### Crystals of space group Cmm2: formation energy and maximum atomic spin moment

For 7 crystals of space group Cmm2, we calculated the formation energy and maximum atomic spin moment. The calculations used PBE and were carried out in GPAW. Unlike the other columns, the mean atomic mass is not a calculated value. It is read off the formula.

| crystal | formation energy (eV/atom) | max. spin moment of an atom (μB) | mean atomic mass (u) |
|---|---|---|---|
| HfTiTa2O8 | −2.8958 | 0.8 | 59.69 |
| HfTi2VO8 | −2.8828 | 0.9 | 37.76 |
| HfTiNb2O8 | −2.8547 | 0.5 | 45.01 |
| Ti2NbVO8 | −2.7353 | 1.5 | 30.63 |
| HfTiV2O8 | −2.7094 | 1.2 | 38.02 |
| MnCoF4 | −1.9893 | 4.4 | 31.64 |
| FeCo7 | 0.0154 | 2.6 | 58.55 |

At the top of the formation energy scale sits FeCo7, with 0.0154 eV/atom. At the bottom sits HfTiTa2O8, with −2.8958 eV/atom. The formation energy and the maximum atomic spin moment mostly move together. A higher formation energy usually comes with a larger maximum atomic spin moment. Compare HfTiNb2O8 with HfTiTa2O8. The formation energy is −2.8547 eV/atom for HfTiNb2O8 and −2.8958 eV/atom for HfTiTa2O8. The maximum atomic spin moment is 0.5 μB for HfTiNb2O8 and 0.8 μB for HfTiTa2O8. So HfTiNb2O8 has the higher formation energy but the smaller maximum atomic spin moment. Split the table in two. The 4 crystals that contain hafnium average −2.8357 eV/atom in formation energy, and the remaining ones average −1.5697 eV/atom.